### Calculated substitution energy and change in volume per atom of point defects in crystals that contain sulfur

Using PBE as implemented in VASP 6.6.1, the substitution energy and change in volume per atom were calculated for 9 point defects in crystals that contain sulfur. The results are shown below.

| crystal | crystal structure | defect | substitution energy (eV) | change in volume (%) |
|---|---|---|---|---|
| Zn5HgSe3S3 | P3m1 | P-doped, cell of 36 atoms | 1.40 | −0.1 |
| Hf2S | P6_3/mmc | P-doped, cell of 24 atoms | 0.45 | 0.5 |
| Re3MoTe4S4 | R3m | Bi-doped, cell of 24 atoms | 0.68 | 1.1 |
| NiS | rock salt | Bi-doped, cell of 28 atoms | 0.84 | 6.5 |
| MgZn2SeS2 | P3m1 | I-doped, +1.5% biaxial strain in the (0001) plane, cell of 24 atoms | 1.83 | 2.4 |
| Zn6SeS5 | P3m1 | B-doped, cell of 36 atoms | 3.38 | −1.7 |
| Ag3AsS4 | P-43m | Si-doped, cell of 32 atoms | −1.87 | −1.3 |
| TaCuS2 | P6_3mc | Hf-doped, cell of 32 atoms | −1.17 | 1.1 |
| Mg2Cd4SeS5 | P3m1 | Au-doped, cell of 36 atoms | 3.60 | 0.1 |

Of the crystals in the table, Bi-doped NiS has the largest change in volume per atom, 6.5 %, and B-doped Zn6SeS5 the smallest, −1.7 %. Knowing the substitution energy of a crystal here tells us little about its change in volume per atom. The defect energies assume that atoms are exchanged with the pure elements, and the defects carry no charge.